Data for crystals that contain tantalum: density of states near the Fermi level and volume per atom

The table below lists the density of states near the Fermi level and volume per atom of 10 crystals that contain tantalum, as I calculated them with AM05 in VASP 6.6.1.

```
crystal	structure	DOS within 0.2 eV of the Fermi level (states/eV per atom)	volume per atom (Å³)
Ti2TaC3	P-3m1	0.257	10.3
Ta3MoN4	P-6m2	0.362	10.4
TaSiC2	R3m	0.382	12.1
Ba2TiTaO6	P4/mmm	0.214	13.1
TaAlRu2	P4/mmm	0.214	14.3
TaNbMo2P4	P3m1	0.430	14.7
Ti2TaNbRu4	Pmmm	0.750	14.7
TaPt4Ge	P-6m2	0.687	15.6
Ta3Mn3Sn2	P-6m2	0.848	16.1
TaAs	P-62m	0.439	19.5
```

I find that a higher density of states near the Fermi level usually goes with a larger volume per atom here. One deviation concerns Ta3MoN4 and TaAlRu2: with 0.362 states/eV per atom against 0.214 states/eV per atom, Ta3MoN4 has the higher density of states near the Fermi level, yet its volume per atom, 10.4 Å³, is smaller than the 14.3 Å³ of TaAlRu2.